We calculated the density and volume per atom of 17 crystals that contain phosphorus with MACE-MPA-0+D3(BJ) in MACE, and the table summarizes the results. The mean atomic mass is included for reference. It is fixed by the formula, not computed.

```
crystal            density (g/cm³)  volume per atom (Å³)  mean atomic mass (u)
K2Hg2SbP (P-6m2)             5.816                30.079                 105.4
BaNaP (P-62m)                3.867                27.381                  63.8
GaIn3AsP3 (Ima2)             4.818                25.072                  72.8
Ga3InAs3P (Pm)               5.095                23.617                  72.5
Al5InAs5P (Cm)               3.921                23.124                  54.6
GaInP2 (Pmn2_1)              4.453                22.981                  61.6
Al2GaIn2P5 (Cm)              3.768                22.397                  50.8
AlGa3SbP3 (R3m)              4.250                22.019                  56.4
Al4SbP3 (P-43m)              3.048                21.973                  40.3
Al2GaInP4 (P-42m)            3.479                21.619                  45.3
AlIn3B2As4P2 (C2)            4.859                21.491                  62.9
SiGe5P6 (Cm)                 3.884                20.559                  48.1
AlBP2 (P3m1)                 2.716                15.248                  24.9
AlBP2 (P-4m2)                2.745                15.082                  24.9
Cd2P2O7 (C2/m)               4.732                12.722                  36.3
NbPO5 (P4/nmm)               3.881                12.463                  29.1
BaSrP4O12 (P2/m)             4.411                11.310                  30.0
```

The density and the mean atomic mass tend to go together in this table: a higher density usually comes with a higher mean atomic mass. Cd2P2O7 and BaNaP go against this trend. Cd2P2O7 has the higher density of the two (4.732 g/cm³ against 3.867 g/cm³), yet its mean atomic mass (36.3 u) is lower than that of BaNaP (63.8 u). It may seem surprising that BaNaP is less dense than Cd2P2O7 although its atoms are heavier. The explanation is that they take up more room, 27.381 Å³ per atom against 12.722 Å³, and density is the mean atomic mass divided by the volume per atom. Although the density of GaIn3AsP3 (4.818 g/cm³) is close to that of Cd2P2O7 (4.732 g/cm³), their mean atomic masses differ clearly, at 72.8 u and 36.3 u.